**Crystals that contain aluminium: band gaps**

This exercise uses 11 crystals that contain aluminium. Their band gaps come from calculations with PBEsol+D3(BJ) in GPAW. All structures were first relaxed. This was done with PBE+D3(BJ). The mean atomic mass does not come from the calculations. It is found from the formula alone.

```
crystal     structure  mean atomic mass (u)  band gap (eV)
AlB2As3         P-3m1                 45.56          0.000
AlBiO3            R-3                 56.79          2.860
AlBN2           P-6m2                 16.45          2.214
Al3Ga3P2N4       Amm2                 34.01          0.000
LiAlBr2Cl2         Cm                 44.10          3.202
AlB5N6          P-6m2                 13.76          2.427
AlB7P2N6           Pm                 15.54          0.000
Al2GaBN4         Amm2                 23.82          1.785
AlGa2B3N6         P-6                 23.57          2.583
Al2S3           P-3m1                 30.03          0.947
GaAlP2          P-3m1                 39.66          0.000
```

Is the mean atomic mass related to the band gap here? The table shows no clear link. Now group the crystals. Those that contain phosphorus number 3. Their band gap averages 0.000 eV, against 2.002 eV for the others.